## Crystals that contain niobium, calculated maximum zone-centre phonon frequency without LO shift and formation energy

Calculated maximum zone-centre phonon frequency without LO shift and formation energy for 16 crystals that contain niobium. Method PBEsol, program unnamed.

| crystal | structure | max. phonon at Γ, no LO shift (cm⁻¹) | formation energy (eV/atom) |
|---|---|---|---|
| TaNbN2 | Cmc2_1 | 584 | -1.33 |
| TaNb2WC4 | P4/mmm | 620 | -0.44 |
| Ta4NbMo | C2/m | 208 | -0.06 |
| TaNbSb2 | Cm | 240 | -0.11 |
| Nb4SiC3 | P6_3/mmc | 651 | -0.64 |
| ZrTaNb2N4 | P4mm | 590 | -1.33 |
| HfNbPb2O6 | Pmm2 | 657 | -2.28 |
| ZrNb2Re | P2/m | 227 | -0.07 |
| TiTaNbAl5 | P4/mmm | 333 | -0.34 |
| K3Ta2NbO9 | P4/mmm | 827 | -2.69 |
| HfNb3CN3 | Pm-3m | 564 | -1.22 |
| NbN | wurtzite | 636 | -0.88 |
| HfNbN2 | P6_3/mmc | 579 | -1.52 |
| NbBiO4 | Cmc2_1 | 857 | -2.16 |
| NbVN2 | Pmm2 | 632 | -1.28 |
| YNbC2 | R-3m | 659 | -0.51 |

Range of formation energy: from -2.69 eV/atom for K3Ta2NbO9 to -0.06 eV/atom for Ta4NbMo. In most rows a higher formation energy goes with a lower maximum zone-centre phonon frequency without LO shift. YNbC2 and HfNbN2 go against the trend. Formation energy: -0.51 eV/atom and -1.52 eV/atom. Maximum zone-centre phonon frequency without LO shift: 659 cm⁻¹ and 579 cm⁻¹, so the maximum zone-centre phonon frequency without LO shift of YNbC2 is higher. The 3 crystals that contain oxygen average -2.38 eV/atom in formation energy. The others average -0.75 eV/atom.